## Density and volume per atom of crystals of space group P4/mmm that contain platinum

Values of density and volume per atom were computed with PBEsol in GPAW for 9 crystals of space group P4/mmm that contain platinum. They are listed below. The mean atomic mass given in the table is obtained from the formula, not from the calculations.

| crystal | density (g/cm³) | volume per atom (Å³) | mean atomic mass (u) |
|---|---|---|---|
| TiPt | 13.1 | 15.4 | 121.47 |
| PtPb3TeSe3 | 9.4 | 26.1 | 147.65 |
| HgPt | 19.0 | 17.3 | 197.84 |
| Co2PtSi3 | 9.4 | 11.7 | 66.20 |
| Pt3Rh | 19.4 | 14.7 | 172.04 |
| Al9Ni2Pt | 5.4 | 14.3 | 46.28 |
| TaPtSi2 | 12.4 | 14.4 | 108.05 |
| FeNiPt2 | 15.8 | 13.2 | 126.17 |
| LuPtSn2 | 12.3 | 20.5 | 151.87 |

The volume per atom is largest for PtPb3TeSe3 (26.1 Å³) and smallest for Co2PtSi3 (11.7 Å³). There is a tendency for the mean atomic mass to be higher in crystals whose volume per atom is larger. One exception is PtPb3TeSe3. Its volume per atom is larger than that of HgPt (26.1 Å³ against 17.3 Å³), but its mean atomic mass, 147.65 u, is lower than that of HgPt, 197.84 u. The same kind of exception occurs for TaPtSi2 and FeNiPt2. Although TaPtSi2 has the larger volume per atom of the two (14.4 Å³ against 13.2 Å³), its mean atomic mass is lower: 108.05 u against 126.17 u.